## Results for crystals of space group P-4m2: volume per atom and band gap

For 9 crystals of space group P-4m2, volume per atom and band gap were calculated with HSE06 in the unnamed plane-wave code. The table sums up what came out. The mean atomic mass column is worked out from the formula and is not an output of the calculations.

| crystal | volume per atom (Å³) | mean atomic mass (u) | band gap (eV) |
|---|---|---|---|
| ZnGaN2 | 11.68 | 40.78 | 0.0 |
| SiGe2Sn | 24.80 | 73.01 | 0.6 |
| ScInN2 | 14.90 | 46.95 | 2.3 |
| Ga3CuP2Te2 | 23.75 | 73.73 | 1.1 |
| Ga3CuP2S2 | 19.70 | 49.85 | 1.8 |
| HgPbTe2 | 41.57 | 165.75 | 0.5 |
| Ga3CuP2Se2 | 21.25 | 61.58 | 1.5 |
| Ti2NiPtGe2 | 16.06 | 82.46 | 0.6 |
| In2Au2SnSb | 24.82 | 144.01 | 0.0 |

- In most cases a higher mean atomic mass goes along with a larger volume per atom.
- Ti2NiPtGe2 and SiGe2Sn are a case where it does not hold. Ti2NiPtGe2 has 82.46 u for mean atomic mass and SiGe2Sn has 73.01 u, yet the volume per atom of Ti2NiPtGe2 is smaller, at 16.06 Å³ against 24.80 Å³.
- For Ga3CuP2S2 19.70 Å³, Ga3CuP2Se2 21.25 Å³, Ga3CuP2Te2 23.75 Å³, with one element stepping down the periodic table, the volume per atom goes up at every step.
- For volume per atom, the range runs from 11.68 Å³ for ZnGaN2 up to 41.57 Å³ for HgPbTe2.